For 15 crystals that contain magnesium, the density and shortest interatomic distance were calculated with PBEsol in the unnamed plane-wave code. The values are collected in the following table. Unlike the other columns, the mean atomic mass is obtained from the formula rather than from the calculations.

| crystal | density (g/cm³) | shortest distance (Å) | mean atomic mass (u) |
|---|---|---|---|
| MgI2 (CdI2 type) | 4.92 | 2.878 | 92.70 |
| MgTe (wurtzite) | 3.78 | 2.787 | 75.95 |
| MgRh (CsCl type) | 7.21 | 2.671 | 63.61 |
| MgBr2 (CdI2 type) | 3.66 | 2.646 | 61.37 |
| MgCu2 (cubic Laves) | 6.03 | 2.452 | 50.47 |
| MgInGaO4 (R3m) | 5.55 | 1.928 | 38.98 |
| MgRuO3 (cubic perovskite) | 5.10 | 1.918 | 34.67 |
| MgS (rock salt) | 2.69 | 2.591 | 28.18 |
| Mg2Si (Fm-3m) | 2.01 | 2.739 | 25.56 |
| Mg2VN3 (Cmc2_1) | 3.28 | 1.765 | 23.60 |
| Mg2C (Pn-3m) | 1.81 | 2.082 | 20.21 |
| MgO (Pm-3n) | 2.30 | 1.977 | 20.15 |
| MgO (P6_3/mmc) | 3.02 | 2.017 | 20.15 |
| MgB2 (I4/mmm) | 2.57 | 1.964 | 15.31 |
| MgAl2H8 (P-3m1) | 1.06 | 1.614 | 7.85 |

The largest shortest interatomic distance in the table belongs to MgI2 (2.878 Å), the smallest to MgAl2H8 (1.614 Å). The table shows a tendency for the mean atomic mass to be higher in crystals whose shortest interatomic distance is larger. The trend does not hold for Mg2Si and MgCu2. Although the shortest interatomic distance of Mg2Si is larger, at 2.739 Å compared with 2.452 Å, its mean atomic mass is lower: 25.56 u against 50.47 u.